# Results for crystals of two elements: mean nearest-neighbour distance, net spin moment per atom and density

The table below lists the mean nearest-neighbour distance, net spin moment per atom and density of 6 crystals of two elements, which I calculated with LDA in Quantum ESPRESSO. I took the mean atomic mass directly from the formula, as it did not come out of the calculations.

| crystal | structure | mean nearest-neighbour distance (Å) | net moment per atom (μB) | mean atomic mass (u) | density (g/cm³) |
|---|---|---|---|---|---|
| Au3Mo | Fm-3m | 2.763 | 0.1 | 171.72 | 17.6 |
| NiPt | WC type | 2.580 | 0.5 | 126.89 | 16.6 |
| MnFe | CsCl type | 2.374 | 1.5 | 55.39 | 8.9 |
| NiPd | WC type | 2.564 | 0.5 | 82.56 | 11.0 |
| FePt | CsCl type | 2.581 | 1.7 | 125.46 | 15.7 |
| Fe2Ni | I4/mmm | 2.408 | 1.7 | 56.79 | 9.0 |

- Crystals with a larger mean nearest-neighbour distance mostly had a higher density as well.
- One exception was FePt: its mean nearest-neighbour distance was larger than that of NiPt (2.581 Å against 2.580 Å), yet its density was lower (15.7 g/cm³ against 16.6 g/cm³).
- The smallest mean nearest-neighbour distance belonged to MnFe (2.374 Å) and the largest mean nearest-neighbour distance to Au3Mo (2.763 Å).